Work function and density of states near the Fermi level of films with (11-20) faces

This table gathers 6 films with (11-20) faces and gives the work function and density of states near the Fermi level of each, as PBEsol predicts them in GPAW. The atomic positions and cell shapes are relaxed beforehand with PBE.

| crystal | crystal structure | film | work function (eV) | DOS within 0.2 eV of the Fermi level (states/eV per atom) |
|---|---|---|---|---|
| MoN(11-20) | WC type | 7.2 Å | 4.459 | 0.69 |
| WN(11-20) | WC type | 7.2 Å | 4.647 | 0.62 |
| MoC(11-20) | WC type | 8.8 Å | 4.341 | 0.47 |
| Be(11-20) | hcp | 13.6 Å | 2.964 | 0.07 |
| Al(11-20) | hcp | 10.0 Å | 4.111 | 0.45 |
| AlCu(11-20) | WC type | 8.4 Å | 4.191 | 0.39 |

Where the work function is larger, the density of states near the Fermi level tends to be higher too. The trend does not hold for WN(11-20) and MoN(11-20). The work function of WN(11-20) (4.647 eV) exceeds that of MoN(11-20) (4.459 eV), while the density of states near the Fermi level of WN(11-20) (0.62 states/eV per atom) is lower than the 0.69 states/eV per atom of MoN(11-20). Between Be(11-20), at 2.964 eV, and WN(11-20), at 4.647 eV, lie the work functions of all the other crystals.